# Crystals of two elements: density of states near the Fermi level and Fermi velocity

Quantum ESPRESSO calculations with TPSS gave the density of states near the Fermi level and Fermi velocity of the 18 crystals of two elements set out in the table. The geometries used here come from an earlier relaxation with r2SCAN.

| crystal | DOS within 0.2 eV of the Fermi level (states/eV per atom) | mean Fermi velocity (×10⁵ m/s) |
|---|---|---|
| MnCo (WC type) | 1.30 | 3.169 |
| TiAl (P4/mmm) | 0.89 | 3.739 |
| NaS (CsCl type) | 0.88 | 5.049 |
| VN (rock salt) | 0.81 | 4.377 |
| VS (WC type) | 0.77 | 3.438 |
| PdO (rock salt) | 0.63 | 6.526 |
| PdO (wurtzite) | 0.59 | 2.963 |
| NbMo (CsCl type) | 0.58 | 8.459 |
| TiH2 (fluorite) | 0.57 | 1.956 |
| MoP (NiAs type) | 0.42 | 5.916 |
| VB2 (P6/mmm) | 0.40 | 5.011 |
| TiH2 (I4/mmm) | 0.37 | 2.492 |
| NbB2 (P6/mmm) | 0.34 | 8.293 |
| ZrN (rock salt) | 0.33 | 10.172 |
| TaC (rock salt) | 0.31 | 9.714 |
| HfN (rock salt) | 0.30 | 10.928 |
| BP (NiAs type) | 0.26 | 10.588 |
| LiAu (CsCl type) | 0.24 | 11.281 |

The highest density of states near the Fermi level in the table belongs to MnCo (1.30 states/eV per atom), and the lowest to LiAu (0.24 states/eV per atom). Taken across the table, the crystals with the higher Fermi velocity mostly show the lower density of states near the Fermi level. NaS goes against this: its Fermi velocity is higher than that of TiH2 (I4/mmm) (5.049 ×10⁵ m/s against 2.492 ×10⁵ m/s), yet its density of states near the Fermi level is higher (0.88 states/eV per atom against 0.37 states/eV per atom).